Crystals of space group Immm compared by Debye temperature, bulk modulus and maximum zone-centre phonon frequency without LO shift

This table contains calculated values of Debye temperature, bulk modulus and maximum zone-centre phonon frequency without LO shift for 10 crystals of space group Immm. All calculations were done in SevenNet using SevenNet-0.

| crystal | elastic Debye temperature (K) | bulk modulus (GPa) | max. phonon at Γ, no LO shift (cm⁻¹) |
|---|---|---|---|
| Fe2NiCu2 | 339.38 | 155.77 | 222.1 |
| Gd2TiN3 | 435.88 | 161.41 | 474.7 |
| MnFeNi5Pt | 339.86 | 168.19 | 267.6 |
| Hf2Nb2SiN5 | 455.78 | 180.01 | 573.7 |
| Sc4InN5 | 634.19 | 189.07 | 591.4 |
| ZrHf3O8 | 472.78 | 192.29 | 733.6 |
| Ti2CrN3 | 616.15 | 234.86 | 513.3 |
| Zr4NbN5 | 503.01 | 276.22 | 446.1 |
| Ta2CrC3 | 480.25 | 295.83 | 570.2 |
| Ti4TaN5 | 624.29 | 300.08 | 544.6 |

Crystals with a higher bulk modulus mostly also have a higher Debye temperature. This does not hold for Ta2CrC3 and Sc4InN5: Ta2CrC3 has the higher bulk modulus of the two, 295.83 GPa compared with 189.07 GPa, while its Debye temperature of 480.25 K is lower than the 634.19 K of Sc4InN5.